# Shear modulus, density and transverse speed of sound of crystals with the zinc-blende structure

Below, the shear modulus, density and transverse speed of sound of 8 crystals with the zinc-blende structure are shown. These values were obtained from vdW-DF-cx calculations in SIESTA. The mean atomic mass was not calculated here. It is given by the chemical formula alone.

```
crystal,shear modulus (GPa),mean atomic mass (u),density (g/cm³),transverse speed of sound (km/s)
SiC,186.6,20,3.15,7.7
ZnO,42.7,41,5.60,2.8
MgSe,15.4,52,3.17,2.2
SnC,80.0,65,6.57,3.5
GaAs,40.0,72,5.09,2.8
InP,30.3,73,4.64,2.6
InAs,25.2,95,5.42,2.2
CdTe,12.0,120,5.82,1.4
```

The shear modulus and the transverse speed of sound tend to rise together. A higher shear modulus is mostly found with a higher transverse speed of sound. Of all entries, the shear modulus of SiC is highest (186.6 GPa). That of CdTe is lowest (12.0 GPa).